In this section I turn to 13 crystals of space group P6/mmm. Their volume per atom and density, as listed below, come from calculations with PBEsol that I carried out in VASP 6.6.1. The mean atomic mass is derived from the formula of each crystal and not from the calculations.

| crystal | volume per atom (Å³) | density (g/cm³) | mean atomic mass (u) |
|---|---|---|---|
| SnSe2 | 22.8 | 6.7 | 92.2 |
| Sb | 26.5 | 7.6 | 121.8 |
| CO2 | 8.1 | 3.0 | 14.7 |
| TiB2 | 8.4 | 4.6 | 23.2 |
| Hf | 21.3 | 13.9 | 178.5 |
| SrIn5 | 28.7 | 6.4 | 110.3 |
| Mn3Sn2Cl | 19.4 | 6.2 | 72.9 |
| Ag | 17.0 | 10.5 | 107.9 |
| Ga | 18.1 | 6.4 | 69.7 |
| BeB2 | 7.0 | 2.4 | 10.2 |
| WB2 | 8.7 | 13.1 | 68.5 |
| Sc | 23.6 | 3.2 | 45.0 |
| Mg | 22.8 | 1.8 | 24.3 |

By and large, volume per atom and mean atomic mass move in the same direction in this table. Consider Sc and Ag. The volume per atom is 23.6 Å³ for Sc and 17.0 Å³ for Ag, so Sc has the larger volume per atom. Its mean atomic mass, however, is lower: 45.0 u, as against 107.9 u. The largest volume per atom in the table belongs to SrIn5 and the smallest to BeB2.